Lattice parameter c and volume per atom of crystals of the CdI2 type

I ran MACE-MPA-0 calculations in MACE 0.3.16 for 12 crystals of the CdI2 type. The table gives their lattice parameter c and volume per atom.

| crystal | c (Å) | volume per atom (Å³) |
|---|---|---|
| Al2Ga | 6.9859 | 16.97 |
| RhIr2 | 6.6667 | 14.28 |
| CaSi2 | 4.8668 | 21.16 |
| BaSi2 | 5.2508 | 25.69 |
| Al2Ni | 5.9817 | 13.83 |
| IrTe2 | 5.4288 | 25.43 |
| Al2Si | 6.6479 | 15.51 |
| Cr2C | 4.3126 | 9.74 |
| ZnAl2 | 6.8551 | 16.19 |
| GaSi2 | 7.2241 | 16.06 |
| Ta2Ag | 2.6984 | 17.88 |
| Ta2C | 4.8928 | 13.82 |

Volume per atom and lattice parameter c don't seem to be related here in any clear way. The volume per atom ranges from 9.74 Å³ for Cr2C to 25.69 Å³ for BaSi2.